Change in volume per atom and distance to the site's neighbours in point defects in crystals that contain platinum

Here we compare 18 point defects in crystals that contain platinum. We calculate their change in volume per atom and distance to the site's neighbours with CHGNet 0.3.0, using the chgnet package.

```json
[
  {"crystal": "PtRu3", "crystal structure": "P-6m2", "defect": "16.7% Ag, −1% biaxial strain in the (0001) plane", "change in volume (%)": 3.615, "mean distance to neighbours (Å)": 2.841},
  {"crystal": "PtMo", "crystal structure": "Pmma", "defect": "25% Au", "change in volume (%)": 2.386, "mean distance to neighbours (Å)": 2.845},
  {"crystal": "VPt3", "crystal structure": "I4/mmm", "defect": "16.7% Au", "change in volume (%)": 2.259, "mean distance to neighbours (Å)": 2.804},
  {"crystal": "V3Pt", "crystal structure": "Pm-3n", "defect": "Hf-doped, cell of 32 atoms", "change in volume (%)": 1.686, "mean distance to neighbours (Å)": 2.880},
  {"crystal": "PdPt3", "crystal structure": "Cu3Au type", "defect": "25% Cd", "change in volume (%)": 1.588, "mean distance to neighbours (Å)": 2.851},
  {"crystal": "TiPtSn", "crystal structure": "half-Heusler", "defect": "Sc-doped, cell of 24 atoms", "change in volume (%)": 1.317, "mean distance to neighbours (Å)": 2.758},
  {"crystal": "Pt8Si7Ge", "crystal structure": "Pm", "defect": "7.14% As", "change in volume (%)": 0.909, "mean distance to neighbours (Å)": 2.727},
  {"crystal": "VPtSi", "crystal structure": "half-Heusler", "defect": "12.5% Al", "change in volume (%)": 0.694, "mean distance to neighbours (Å)": 2.551},
  {"crystal": "PtIr", "crystal structure": "R-3m", "defect": "Ag-doped, cell of 32 atoms", "change in volume (%)": 0.366, "mean distance to neighbours (Å)": 2.817},
  {"crystal": "Pt2Ru3", "crystal structure": "I4/mmm", "defect": "10% Pd, −0.8% biaxial strain in the (001) plane", "change in volume (%)": -0.019, "mean distance to neighbours (Å)": 2.811},
  {"crystal": "FeNiPt", "crystal structure": "P3m1", "defect": "25% Co, −1% biaxial strain in the (0001) plane", "change in volume (%)": -0.056, "mean distance to neighbours (Å)": 2.607},
  {"crystal": "ZnAgPt2", "crystal structure": "P4/mmm", "defect": "Mg-doped, cell of 32 atoms", "change in volume (%)": -0.089, "mean distance to neighbours (Å)": 2.797},
  {"crystal": "PdPt3Si2Ge2", "crystal structure": "Pm", "defect": "12.5% Al", "change in volume (%)": -0.199, "mean distance to neighbours (Å)": 2.752},
  {"crystal": "FePt3", "crystal structure": "P4/mmm", "defect": "Mn-doped, cell of 32 atoms", "change in volume (%)": -0.268, "mean distance to neighbours (Å)": 2.729},
  {"crystal": "Ni3PtSi4", "crystal structure": "Pm", "defect": "16.7% Co, −1.2% biaxial strain in the (010) plane", "change in volume (%)": -0.378, "mean distance to neighbours (Å)": 2.474},
  {"crystal": "AgAu2Pt3", "crystal structure": "C2", "defect": "8.33% Li", "change in volume (%)": -0.444, "mean distance to neighbours (Å)": 2.870},
  {"crystal": "Cu3Pt", "crystal structure": "Cu3Au type", "defect": "11.1% Fe", "change in volume (%)": -0.780, "mean distance to neighbours (Å)": 2.602},
  {"crystal": "SrPtGe3", "crystal structure": "I4mm", "defect": "20% Ca", "change in volume (%)": -0.818, "mean distance to neighbours (Å)": 3.434}
]
```

Of all entries, SrPtGe3 with 20% Ca shows the largest distance to the site's neighbours (3.434 Å), while Ni3PtSi4 with 16.7% Co shows the smallest distance to the site's neighbours (2.474 Å). Across the table, the change in volume per atom and the distance to the site's neighbours vary without a clear pattern between them. Splitting the table, we find a mean distance to the site's neighbours of 2.971 Å among the 3 crystals that contain germanium and 2.749 Å among the remaining ones.